**Density of states near the Fermi level and work function in films with (100) faces**

Listed are 9 films with (100) faces with their density of states near the Fermi level and work function, as calculated with PBE in VASP. All structures are those obtained by prior relaxation with PBEsol.

```json
[
  {"crystal": "Si2Ge3C(100)", "crystal structure": "Imm2", "film": "7.2 Å", "DOS within 0.2 eV of the Fermi level (states/eV per atom)": 0.20, "work function (eV)": 4.635},
  {"crystal": "Ni2SiGe(100)", "crystal structure": "P2_1", "film": "13.7 Å", "DOS within 0.2 eV of the Fermi level (states/eV per atom)": 0.40, "work function (eV)": 4.556},
  {"crystal": "Co2NiSi6(100)", "crystal structure": "I4/mmm", "film": "3.8 Å", "DOS within 0.2 eV of the Fermi level (states/eV per atom)": 0.47, "work function (eV)": 4.722},
  {"crystal": "TaNbN2(100)", "crystal structure": "Imm2", "film": "8.8 Å", "DOS within 0.2 eV of the Fermi level (states/eV per atom)": 0.53, "work function (eV)": 4.263},
  {"crystal": "Hf3Ge2(100)", "crystal structure": "P4/mbm", "film": "14.2 Å", "DOS within 0.2 eV of the Fermi level (states/eV per atom)": 0.80, "work function (eV)": 3.871},
  {"crystal": "VS2(100)", "crystal structure": "rutile", "film": "17.0 Å", "DOS within 0.2 eV of the Fermi level (states/eV per atom)": 0.83, "work function (eV)": 5.731},
  {"crystal": "Mn2Sb(100)", "crystal structure": "P4/nmm", "film": "7.7 Å", "DOS within 0.2 eV of the Fermi level (states/eV per atom)": 0.85, "work function (eV)": 4.220},
  {"crystal": "HfSi(100)", "crystal structure": "Pnma", "film": "3.4 Å", "DOS within 0.2 eV of the Fermi level (states/eV per atom)": 0.87, "work function (eV)": 3.180},
  {"crystal": "TaNb(100)", "crystal structure": "Cmmm", "film": "9.8 Å", "DOS within 0.2 eV of the Fermi level (states/eV per atom)": 0.89, "work function (eV)": 3.642}
]
```

Among these crystals the density of states near the Fermi level is highest for TaNb(100) (0.89 states/eV per atom) and lowest for Si2Ge3C(100) (0.20 states/eV per atom). The density of states near the Fermi level broadly runs against the work function: crystals whose work function is larger mostly have a lower density of states near the Fermi level. The tendency does not hold for VS2(100) and Ni2SiGe(100): the work function of VS2(100) is larger (5.731 eV against 4.556 eV), while its density of states near the Fermi level is higher (0.83 states/eV per atom against 0.40 states/eV per atom). The density of states near the Fermi level averages 0.48 states/eV per atom among the 4 crystals that contain silicon and 0.78 states/eV per atom among the rest.